Calculated ionisation energy, band gap and surface energy of films that contain phosphorus

Here is what I got for 7 films that contain phosphorus. The table lists their ionisation energy, band gap and surface energy, all calculated with PBE in GPAW.

```
crystal,crystal structure,film,ionisation energy (eV),band gap (eV),surface energy (J/m²)
Na3P(0001),P6_3/mmc,13.3 Å,2.7,0.47,0.324
In2AsP(110),I-42d,17.2 Å,5.0,0.58,0.530
Al3AsP2(11-20),P3m1,3.9 Å,5.9,2.17,0.646
NaSrP(10-10),P-62m,6.7 Å,2.8,0.36,0.698
AlP(10-10),wurtzite,6.7 Å,5.8,1.85,0.769
AlIn4P5(100),I-4,9.3 Å,4.4,1.06,0.860
Al2GaP3(100),I-4m2,5.8 Å,5.6,0.52,0.903
```

The band gap ranges from 0.36 eV for NaSrP(10-10) up to 2.17 eV for Al3AsP2(11-20). As a rough trend, the entries with a higher ionisation energy also have a larger band gap.

I'd point to Al2GaP3(100) and AlIn4P5(100) as one exception. The ionisation energy is 5.6 eV for Al2GaP3(100) and 4.4 eV for AlIn4P5(100), while the band gap is 0.52 eV for Al2GaP3(100) and 1.06 eV for AlIn4P5(100), so the band gap of Al2GaP3(100) is smaller despite its higher ionisation energy. The mean band gap is 1.40 eV among the 4 crystals that contain aluminium, against 0.47 eV among those that don't.